For 15 crystals of two elements, the maximum atomic spin moments were calculated with PBEsol using FLEUR. The values are given below. No calculation is needed for the mean atomic mass, which is fixed by the formula of each crystal.

<table>
<tr><th>crystal</th><th>max. spin moment of an atom (μB)</th><th>mean atomic mass (u)</th></tr>
<tr><td>LaCo5 (P6/mmm)</td><td>1.497</td><td>72.26</td></tr>
<tr><td>MnAs (zinc blende)</td><td>3.188</td><td>64.93</td></tr>
<tr><td>VSe (NiAs type)</td><td>1.702</td><td>64.96</td></tr>
<tr><td>NbFe3 (Cu3Au type)</td><td>1.043</td><td>65.11</td></tr>
<tr><td>DyAs (rock salt)</td><td>4.835</td><td>118.71</td></tr>
<tr><td>Ag2Ru (antifluorite)</td><td>1.485</td><td>105.60</td></tr>
<tr><td>Co3Ni (Imm2)</td><td>1.666</td><td>58.87</td></tr>
<tr><td>ErSi2 (P6/mmm)</td><td>2.368</td><td>74.48</td></tr>
<tr><td>ErAl2 (cubic Laves)</td><td>2.454</td><td>73.74</td></tr>
<tr><td>FePt3 (Cu3Au type)</td><td>3.195</td><td>160.27</td></tr>
<tr><td>Co4Cu (Cm)</td><td>1.623</td><td>59.86</td></tr>
<tr><td>Co4Pd (C2/m)</td><td>1.766</td><td>68.43</td></tr>
<tr><td>Fe3Ni2 (R-3m)</td><td>2.619</td><td>56.98</td></tr>
<tr><td>Co3Ni (P6_3/mmc)</td><td>1.678</td><td>58.87</td></tr>
<tr><td>CoCu (NiAs type)</td><td>1.580</td><td>61.24</td></tr>
</table>

The largest maximum atomic spin moment in the table is found for DyAs (4.835 μB), and the smallest maximum atomic spin moment for NbFe3 (1.043 μB). When mean atomic mass is compared with maximum atomic spin moment, no clear pattern is found for these crystals. Of the crystals listed, 6 contain cobalt. Their mean maximum atomic spin moment is 1.635 μB, against 2.543 μB for the remainder. Similar mean atomic mass does not mean similar maximum atomic spin moment here: MnAs and NbFe3 are at 64.93 u and 65.11 u in mean atomic mass, but at 3.188 μB and 1.043 μB in maximum atomic spin moment.